Volume per atom and density of crystals of space group P4/nmm

Here are volume per atom and density for 15 crystals of space group P4/nmm. All values come from PET-OMAD-S calculations run in UPET 0.3.1.

```
crystal	volume per atom (Å³)	density (g/cm³)
AuRh	15.2	16.350
TaW	16.6	18.226
RuW	14.6	16.191
SrCu2Sb2	21.7	6.999
LiZn2Al2	17.3	3.671
CuSnO2	15.8	5.613
Cu2Ge	13.3	8.282
BaZnSbF	23.4	6.098
AuPd	15.7	16.034
Cu2Si	12.5	6.860
ZrPbS	21.4	8.555
AlAg	16.2	6.911
Zn3SiO5	10.5	5.327
LaCuSb2	24.0	7.702
ZrSeO	14.6	7.053
```

- Of all crystals in the table, LaCuSb2 has the largest volume per atom (24.0 Å³) and Zn3SiO5 the smallest volume per atom (10.5 Å³).
- Knowing the density here doesn't tell you much about the volume per atom.
- Mean atomic mass divided by volume per atom gives the density. In u and Å³, a factor of 1.6605 converts this to g/cm³.
- SrCu2Sb2 and ZrSeO have nearly the same density (6.999 g/cm³ and 7.053 g/cm³) but clearly different volumes per atom: 21.7 Å³ and 14.6 Å³.